**Crystals that contain tin: effective hole mass and band gap**

Using PBEsol in VASP 6.6.1, we calculated the effective hole mass and band gap of 8 crystals that contain tin, and the results are listed below. Structure relaxation was done separately, with PBE, ahead of the calculations reported here.

```
crystal,hole mass (mₑ),band gap (eV)
HfSnPb2O6 (P4/mmm),1.66,2.22
Sr2HfSnO6 (P4/m),1.13,3.21
GeSnN2 (P2_1/c),0.67,1.12
SnPbCl4 (R-3m),1.59,2.88
CdSnPb4Te6 (P-3m1),0.18,0.51
ZrSn2PbO6 (P4/mmm),0.46,1.33
Ba2SnS4 (Ama2),0.72,2.35
SnPb4SeS4 (I4mm),0.27,0.33
```

Of all entries, HfSnPb2O6 has the largest effective hole mass at 1.66 mₑ, and CdSnPb4Te6 has the smallest effective hole mass at 0.18 mₑ. On the whole, band gap and effective hole mass go together here: where the band gap is larger, the effective hole mass is usually larger too. Counterexample: Sr2HfSnO6, band gap 3.21 eV, effective hole mass 1.13 mₑ, against HfSnPb2O6, band gap 2.22 eV, effective hole mass 1.66 mₑ. The band gap is larger for Sr2HfSnO6, the effective hole mass smaller.